### Calculated effective electron mass and effective hole mass for crystals that contain oxygen

The table holds calculated effective electron mass and effective hole mass. It covers 6 crystals that contain oxygen. The calculations used PBE+D3(BJ) in VASP 6.6.1. A relaxation with LDA preceded these calculations. The mass column needs no calculation. The formula fixes it.

| crystal | electron mass (mₑ) | hole mass (mₑ) | mean atomic mass (u) |
|---|---|---|---|
| Mg2ZnCdO4 (P3m1) | 0.251 | 1.116 | 36.30 |
| Si2N2O (Cmc2_1) | 0.465 | 2.485 | 20.04 |
| CaZnO2 (P-4m2) | 0.333 | 1.885 | 34.36 |
| Si3GeO8 (C2) | 0.577 | 2.381 | 23.74 |
| Ge2N2O (Cmc2_1) | 0.326 | 1.545 | 37.85 |
| SiGeN2O (Cm) | 0.460 | 2.721 | 28.95 |

SiGeN2O has the largest effective hole mass in the table, 2.721 mₑ. Mg2ZnCdO4 has the smallest effective hole mass, 1.116 mₑ. The mean atomic mass and the effective hole mass tend to move in opposite directions. A higher mean atomic mass usually comes with a smaller effective hole mass. Compare Ge2N2O and Mg2ZnCdO4. The mean atomic mass of Ge2N2O is higher: 37.85 u against 36.30 u. But its effective hole mass is larger: 1.545 mₑ against 1.116 mₑ.